**Computed distance to the site's neighbours and change in volume per atom of point defects in crystals that contain indium**

Using VASP with PBE, the distance to the site's neighbours and change in volume per atom were calculated for 15 point defects in crystals that contain indium, and the table below presents them side by side.

| crystal | crystal structure | defect | mean distance to neighbours (Å) | change in volume (%) |
|---|---|---|---|---|
| GaInCu2O4 | Pnnm | 12.5% Cl | 2.5810 | 6.164 |
| In4As3P | Pmm2 | 16.7% Te | 2.9383 | 4.965 |
| Sc2GaInN4 | Pmm2 | O-doped, cell of 32 atoms | 2.4294 | 3.657 |
| GaInO3 | R3c | 25% Pb | 2.3600 | 2.299 |
| LiIn2Cu3 | P-3m1 | 5.56% Ag | 2.7342 | 1.761 |
| GaInP2 | R3m | 25% Pb, +1.5% biaxial strain in the (0001) plane | 2.6854 | 1.707 |
| In3Sb2As | Imm2 | Se-doped, cell of 30 atoms | 2.8290 | 1.124 |
| Al3InN4 | P-43m | Sn-doped, cell of 32 atoms | 2.1051 | 0.954 |
| Ti2InN | P6_3/mmc | 12.5% C | 2.1135 | 0.642 |
| Sc2Al2InN5 | R3m | 6.67% O | 2.2441 | −0.007 |
| GaInAsP | P3m1 | 12.5% Si | 2.4729 | −0.150 |
| AlIn3O6 | R3 | Ge-doped, cell of 40 atoms | 1.9884 | −0.539 |
| In3AsN2 | P6_3mc | 16.7% Si | 2.5554 | −0.566 |
| Mg5In2 | C2/m | 12.5% Ga | 2.9696 | −1.447 |
| InAs | zinc blende | 12.5% Si | 2.5069 | −2.112 |

The change in volume per atom does not appear to follow the distance to the site's neighbours in any clear way for these crystals. The two ends of the table in distance to the site's neighbours are Mg5In2 with 12.5% Ga, with 2.9696 Å, and Ge-doped AlIn3O6, with 1.9884 Å, the former having the largest distance to the site's neighbours and the latter the smallest distance to the site's neighbours.